### Computed values: mean nearest-neighbour distances of crystals of space group P-6m2

This table holds calculated mean nearest-neighbour distances for 7 crystals of space group P-6m2. The method was SCAN, run in VASP. The mean atomic mass is not a calculated result. It follows directly from the formula.

| crystal | mean atomic mass (u) | mean nearest-neighbour distance (Å) |
|---|---|---|
| MgZnO2 | 30.4 | 2.00 |
| SiGe3 | 61.5 | 2.42 |
| HfNbN2 | 74.9 | 2.23 |
| MgPbSeS | 85.6 | 2.81 |
| InBiS2 | 97.0 | 2.74 |
| HfTi | 113.2 | 2.93 |
| InAgBi2 | 160.2 | 2.99 |

The mean nearest-neighbour distance ranges from 2.00 Å for MgZnO2 to 2.99 Å for InAgBi2. Here mean atomic mass and mean nearest-neighbour distance mostly rise together. A higher mean atomic mass usually comes with a larger mean nearest-neighbour distance. Compare HfNbN2 and SiGe3. HfNbN2 has the higher mean atomic mass, 74.9 u against 61.5 u. But its mean nearest-neighbour distance, 2.23 Å, is smaller than the 2.42 Å of SiGe3.